Crystals that contain nitrogen: calculated maximum lasting d-shell moment, quasiparticle mass enhancement and Sommerfeld coefficient

The table below lists the maximum lasting d-shell moment, quasiparticle mass enhancement and Sommerfeld coefficient of 11 crystals that contain nitrogen, calculated with PBEsol+DMFT in w2dynamics. These calculations were performed on structures relaxed earlier with r2SCAN. The DMFT results are for the paramagnetic state at 600 K.

```
crystal,structure,max. lasting moment of a d shell (μB),mass enhancement,Sommerfeld coefficient γ (mJ/(K²·mol of atoms))
MoN,P6_3/mmc,0.078,1.11,1.0
HfCuN2,P3m1,0.020,1.01,1.8
TaMoN2,Pmma,0.133,1.12,1.2
VMoN,Imma,0.212,1.26,1.5
CuAsN2,C2,0.008,1.00,2.0
ScVN2,R-3m,0.501,1.61,1.8
TiVN,P4/nmm,0.168,1.26,1.5
V8N,P4_2/mnm,0.237,1.35,3.2
Ta3NbN5,Cm,0.041,1.02,0.4
Zr2Ta2VN5,P-6m2,0.127,1.04,1.1
ZrHf2TiN2,Amm2,0.083,1.05,1.2
```

The maximum lasting d-shell moment ranges from 0.008 μB for CuAsN2 to 0.501 μB for ScVN2. For most of the crystals, a larger maximum lasting d-shell moment goes together with a larger quasiparticle mass enhancement. Not all crystals follow this pattern. The maximum lasting d-shell moment is larger for Zr2Ta2VN5 (0.127 μB) than for MoN (0.078 μB), whereas the quasiparticle mass enhancement of Zr2Ta2VN5 (1.04) is smaller than that of MoN (1.11). Separating the 5 crystals that contain vanadium from the others gives mean values of the maximum lasting d-shell moment of 0.249 μB and 0.061 μB, respectively.